## Defect formation energy, density of states near the Fermi level and maximum shift of a host atom of niobium vacancies in crystals that contain nitrogen

Calculated defect formation energy, density of states near the Fermi level and maximum shift of a host atom of 10 niobium vacancies in crystals that contain nitrogen are given below. Method: PBEsol. Program: unnamed code.

```
crystal	crystal structure	defect	defect formation energy (eV)	DOS within 0.4 eV of the Fermi level (states/eV per atom)	max. shift of a host atom (Å)
Nb2CN	Pmm2	Nb vacancy (next to 4 C and 2 N), cell of 31 atoms	4.798	0.46	0.2
Nb5CN4	I4/m	Nb vacancy (next to 1 C and 5 N), cell of 29 atoms	1.313	0.34	0.2
Nb2WCN2	Amm2	Nb vacancy (next to 2 C and 4 N), cell of 29 atoms	4.299	0.23	0.2
TaNb4N5	P-6m2	Nb vacancy (site 1 of 2), cell of 39 atoms	3.967	0.23	0.2
TaNb3VN5	P3m1	Nb vacancy (site 1 of 3), cell of 39 atoms	3.926	0.25	0.2
Nb5C2N3	P-6m2	Nb vacancy (next to 6 C), cell of 39 atoms	4.897	0.36	0.1
Ta3Nb4VN8	Cm	Nb vacancy (site 2 of 4), cell of 31 atoms	4.040	0.25	0.1
TiNbCN	R3m	Nb vacancy, cell of 27 atoms	3.751	0.29	0.1
HfTaNb4N6	Amm2	Nb vacancy (site 2 of 4), cell of 23 atoms	1.857	0.28	0.1
ZrHf2NbN4	Cmmm	Nb vacancy, cell of 31 atoms	1.517	0.29	0.1
```

Sorting by density of states near the Fermi level gives no clear pattern in maximum shift of a host atom. Charge state: neutral. Reference for atoms added or removed: the pure elements.